For 11 crystals of two elements, we calculated the density of states near the Fermi level and Fermi velocity with AM05 in Elk 10.4.9, and the results are gathered in the table below. The crystal structures used here had been relaxed beforehand with r2SCAN. The mean atomic mass is simply worked out from the formula, so it is not a result of the calculations.

| crystal | structure | DOS within 0.2 eV of the Fermi level (states/eV per atom) | mean Fermi velocity (×10⁵ m/s) | mean atomic mass (u) |
|---|---|---|---|---|
| CdCu2 | I4/mmm | 0.3 | 10.95 | 79.8 |
| CoSi2 | fluorite | 0.3 | 7.51 | 38.4 |
| V2Sn | I4/mmm | 0.7 | 3.18 | 73.5 |
| TiIr3 | Cu3Au type | 0.7 | 4.78 | 156.1 |
| AlAu | CsCl type | 0.4 | 10.62 | 112.0 |
| LaTe | wurtzite | 2.0 | 1.56 | 133.3 |
| CdTe | NiAs type | 0.3 | 4.36 | 120.0 |
| TaRu | CsCl type | 1.6 | 3.40 | 141.0 |
| HfS | NiAs type | 0.3 | 4.98 | 105.3 |
| V2In | I4/mmm | 0.7 | 3.35 | 72.2 |
| CaGa2 | P6/mmm | 0.5 | 5.66 | 59.8 |

CdCu2 has the highest Fermi velocity of the table, 10.95 ×10⁵ m/s. At the other end is LaTe, with 1.56 ×10⁵ m/s. Crystals with a higher Fermi velocity mostly have a lower density of states near the Fermi level, although this is a tendency rather than a strict rule. Compare CaGa2 with CdTe. Although the Fermi velocity of CaGa2 (5.66 ×10⁵ m/s) is higher than that of CdTe (4.36 ×10⁵ m/s), the density of states near the Fermi level of CaGa2 (0.5 states/eV per atom) is higher than that of CdTe (0.3 states/eV per atom). The Fermi velocity of TaRu (3.40 ×10⁵ m/s) is close to that of V2In (3.35 ×10⁵ m/s). Their density of states near the Fermi level, however, is quite different, 1.6 states/eV per atom for TaRu and 0.7 states/eV per atom for V2In.